A computational survey of maximum atomic spin moments in crystals of space group Cmmm

We report the maximum atomic spin moments of 8 crystals of space group Cmmm, calculated at the PBE level with FLEUR MaX-R8.1. The crystal structures had previously been relaxed with PBEsol. The mean atomic mass requires no calculation, as it is fixed by the chemical formula.

```
crystal     max. spin moment of an atom (μB)  mean atomic mass (u)
MnCoF4                                  4.32                  31.6
MnAl4Co2Ni                              1.38                  42.4
FeCo                                    2.57                  57.4
Fe2Ni9Pt                                2.84                  69.6
MnMo                                    1.52                  75.4
FeMo                                    2.10                  75.9
MnFe7Pt8                                3.44                 125.4
CoNiPt2                                 1.87                 126.9
```

The data provide no clear evidence of a correlation between the mean atomic mass and the maximum atomic spin moment. The maximum atomic spin moment is largest for MnCoF4, at 4.32 μB, and smallest for MnAl4Co2Ni, at 1.38 μB. For MnFe7Pt8 and CoNiPt2, the mean atomic mass differs only slightly (125.4 u versus 126.9 u), while the maximum atomic spin moment differs clearly (3.44 μB versus 1.87 μB).